**Crystals that contain sodium: band gap and minimum optical phonon frequency**

Computed with PBEsol (SIESTA): band gap and minimum optical phonon frequency for 16 crystals that contain sodium.

<table>
<tr><th>crystal</th><th>structure</th><th>band gap (eV)</th><th>min. optical phonon at Γ (cm⁻¹)</th></tr>
<tr><td>NaSb</td><td>Fd-3m</td><td>0.00</td><td>-113.8</td></tr>
<tr><td>NaSnBr2F</td><td>P4/mmm</td><td>0.21</td><td>-86.6</td></tr>
<tr><td>KNaGeF6</td><td>F-43m</td><td>5.61</td><td>27.0</td></tr>
<tr><td>NaSr2SiI</td><td>P4mm</td><td>0.00</td><td>43.6</td></tr>
<tr><td>NaTi2SbC</td><td>P4/mmm</td><td>0.00</td><td>55.1</td></tr>
<tr><td>NaTaO2</td><td>P6_3/mmc</td><td>1.35</td><td>60.1</td></tr>
<tr><td>NaGaS2</td><td>I4/mcm</td><td>2.40</td><td>75.6</td></tr>
<tr><td>NaIn</td><td>Fd-3m</td><td>0.00</td><td>102.9</td></tr>
<tr><td>NaSb</td><td>P4/mmm</td><td>0.00</td><td>116.4</td></tr>
<tr><td>NaNO2</td><td>Imm2</td><td>2.32</td><td>128.9</td></tr>
<tr><td>NaInS2</td><td>R-3m</td><td>1.72</td><td>133.9</td></tr>
<tr><td>NaN3</td><td>R-3m</td><td>3.79</td><td>135.9</td></tr>
<tr><td>NaLi2Pb</td><td>Heusler</td><td>0.00</td><td>138.5</td></tr>
<tr><td>NaYS2</td><td>R-3m</td><td>2.11</td><td>142.5</td></tr>
<tr><td>NaLi2Sb</td><td>Heusler</td><td>0.68</td><td>142.7</td></tr>
<tr><td>NaTiS2</td><td>R-3m</td><td>0.00</td><td>163.5</td></tr>
</table>

NaTiS2 tops the table in minimum optical phonon frequency with 163.5 cm⁻¹, while NaSb (Fd-3m) sits at the bottom with -113.8 cm⁻¹. In this set, the minimum optical phonon frequency shows no clear trend with the band gap.

Where the table lists a negative frequency, read it as imaginary. The structure is then not stable in this form.